# Table of Poisson's ratio, Young's modulus and volume per atom for crystals of two elements

For 13 crystals of two elements, we calculated the Poisson's ratio, Young's modulus and volume per atom with SevenNet-l3i5+D3(BJ), running SevenNet. Here is what came out.

```
crystal            Poisson's ratio  Young's modulus (GPa)  volume per atom (Å³)
SiO2 (rutile)                0.242                 445.64                  7.90
HfO2 (Pca2_1)                0.286                 279.11                 11.09
SiO2 (P3_221)                0.095                  91.22                 12.62
BAs (zinc blende)            0.304                 152.65                 13.59
HS (P4_12_12)                0.281                  18.65                 15.22
SrO (rock salt)              0.227                 141.10                 17.17
HgF (I4/mmm)                 0.416                  20.50                 18.85
Mg3As2 (P-3m1)               0.325                  62.82                 20.54
MgS (P6_3mc)                 0.361                  50.45                 22.32
CsN3 (P4/mmm)                0.346                  15.89                 22.81
ZrSe2 (CdI2 type)            0.268                  52.27                 24.73
Sb2Se5 (C2/m)                0.231                  23.64                 29.82
HgBr (I4/mmm)                0.315                  21.88                 30.72
```

On the whole, the Young's modulus goes down as the volume per atom goes up, although some crystals may not fit the trend. A case that breaks the pattern is ZrSe2 next to HS. Its volume per atom is larger, 24.73 Å³ compared with 15.22 Å³, and still its Young's modulus is higher, 52.27 GPa compared with 18.65 GPa. Splitting the table, we find a mean Young's modulus of 239.27 GPa for the 4 crystals that contain oxygen and 46.53 GPa for the others. The Young's modulus is highest for SiO2 (rutile) and lowest for CsN3, with values of 445.64 GPa and 15.89 GPa.